For 10 crystals that contain tellurium, the band gaps given below were calculated with AM05 in Quantum ESPRESSO. Before these calculations, the geometries were relaxed with PBEsol. The mean atomic mass requires no calculation, since the formula alone fixes it.

```
crystal,mean atomic mass (u),band gap (eV)
NaAsTeSe (P3m1),76,0.593
Zn2CdTe3 (I-4m2),104,1.026
AlCuTe2 (Pmn2_1),86,0.201
BaTe (rock salt),132,1.494
V2TeSe (P-6m2),77,0.000
Cu4Te3Se (P-6m2),89,0.000
Hg2TeS (P6_3mc),140,0.000
CrNiTe2 (P-3m1),91,0.000
In2TeS (Pmn2_1),97,0.574
Mg4Te3Se (P-6m2),70,0.978
```

Ranked by mean atomic mass, the crystals show no orderly sequence in band gap.